## Films that contain vanadium: density of states near the Fermi level and work function

For 10 films that contain vanadium I calculated density of states near the Fermi level and work function with HSE06. The runs were done in the unnamed plane-wave code, and the results are in the table. Before these calculations, all crystal structures were relaxed with r2SCAN.

| crystal | crystal structure | film | DOS within 0.2 eV of the Fermi level (states/eV per atom) | work function (eV) |
|---|---|---|---|---|
| V8Pt(101) | I4/mmm | 5.7 Å | 0.74 | 3.764 |
| V8Au(101) | I4/mmm | 5.8 Å | 0.80 | 3.792 |
| Ta6V7(10-11) | R-3m | 4.3 Å | 0.93 | 4.120 |
| VRh8(100) | I4/mmm | 8.0 Å | 0.78 | 4.268 |
| V4Pd5(001) | I4/mmm | 3.7 Å | 0.82 | 4.361 |
| V2In(110) | I4/mmm | 8.9 Å | 0.61 | 4.557 |
| V3Cu2(001) | I4/mmm | 6.9 Å | 0.89 | 4.578 |
| VRu(110) | CsCl type | 16.8 Å | 0.98 | 4.617 |
| VIr3(311) | Cu3Au type | 6.9 Å | 0.66 | 4.729 |
| VB2(10-11) | P6/mmm | 3.9 Å | 0.20 | 4.853 |

Density of states near the Fermi level ranges from 0.20 states/eV per atom for VB2(10-11) to 0.98 states/eV per atom for VRu(110). In this set, work function does not follow density of states near the Fermi level in any clear way.